**Calculated density of states near the Fermi level and distance to the site's neighbours of point defects in crystals that contain germanium**

The table lists density of states near the Fermi level and distance to the site's neighbours for 13 point defects in crystals that contain germanium, calculated with PBEsol in GPAW 26.7.0.

| crystal | crystal structure | defect | DOS within 0.4 eV of the Fermi level (states/eV per atom) | mean distance to neighbours (Å) |
|---|---|---|---|---|
| Ti2SiGe | Cmmm | 25% Nb | 0.60 | 2.813 |
| Mo3Ge | Pm-3n | 16.7% W | 0.50 | 2.855 |
| CdCuGe | Ima2 | Bi-doped, cell of 24 atoms | 0.35 | 2.816 |
| TaGe2 | P6_222 | 16.7% Zn | 0.30 | 2.769 |
| LiTlGe | P6_3mc | 12.5% Sn | 0.25 | 3.045 |
| WSiGe | P4/nmm | As-doped, cell of 24 atoms | 0.22 | 2.670 |
| SiGe | Iba2 | 6.25% As | 0.22 | 2.496 |
| Si2Ge3C | P3m1 | Mg-doped, cell of 24 atoms | 0.21 | 2.526 |
| Ge3Sn | P-4m2 | 8.33% Al | 0.20 | 2.480 |
| SiGe2C | P3m1 | P-doped, cell of 36 atoms | 0.20 | 1.861 |
| Si2GeC | P6_3mc | 6.25% Ga | 0.18 | 2.156 |
| Si3Ge4Sn | P3m1 | Bi-doped, cell of 32 atoms | 0.15 | 2.677 |
| Ge | diamond | Ga-doped, cell of 32 atoms | 0.14 | 2.443 |

Crystals with a higher density of states near the Fermi level tend to have a larger distance to the site's neighbours. The tendency fails for Ti2SiGe with 25% Nb compared with LiTlGe with 12.5% Sn. Its density of states near the Fermi level is higher (0.60 states/eV per atom against 0.25 states/eV per atom), but its distance to the site's neighbours is smaller (2.813 Å against 3.045 Å). Likewise, SiGe with 6.25% As has a higher density of states near the Fermi level than Bi-doped Si3Ge4Sn (0.22 states/eV per atom vs. 0.15 states/eV per atom), while its distance to the site's neighbours is smaller (2.496 Å vs. 2.677 Å).